## Films with (10-10) faces compared by work function and mean nearest-neighbour distance

This table gives calculated values of the work function and mean nearest-neighbour distance for 10 films with (10-10) faces, obtained with r2SCAN in the unnamed plane-wave code.

```
crystal              crystal structure                     film  work function (eV)  mean nearest-neighbour distance (Å)
KBiS2(10-10)                      R-3m                    6.0 Å               2.858                               2.7146
Ti4Nb(10-10)                         –  13 Å, Nb at the surface               3.757                               2.6699
Nb2N3(10-10)                     P-3m1                    5.2 Å               3.848                               1.7803
Nb2Al3Ni(10-10)               P6_3/mmc                    8.9 Å               4.065                               2.5756
Zn2Al7(10-10)                    P-31m                   16.9 Å               4.107                               2.7368
Ta5Nb10As6N9(10-10)                  –   7 Å, As at the surface               4.265                               2.2992
CoRe3(10-10)                         –   9 Å, Re at the surface               4.722                               2.5893
Ru(10-10)                          hcp                    9.3 Å               4.735                               2.5995
CuRu4(10-10)                         –  12 Å, Cu at the surface               5.023                               2.6139
Pd(10-10)                          hcp                    9.4 Å               5.155                               2.6827
```

Sorted by work function, the crystals show no systematic order in mean nearest-neighbour distance. Pd(10-10) has the largest work function in the table (5.155 eV). The smallest work function is found for KBiS2(10-10) (2.858 eV).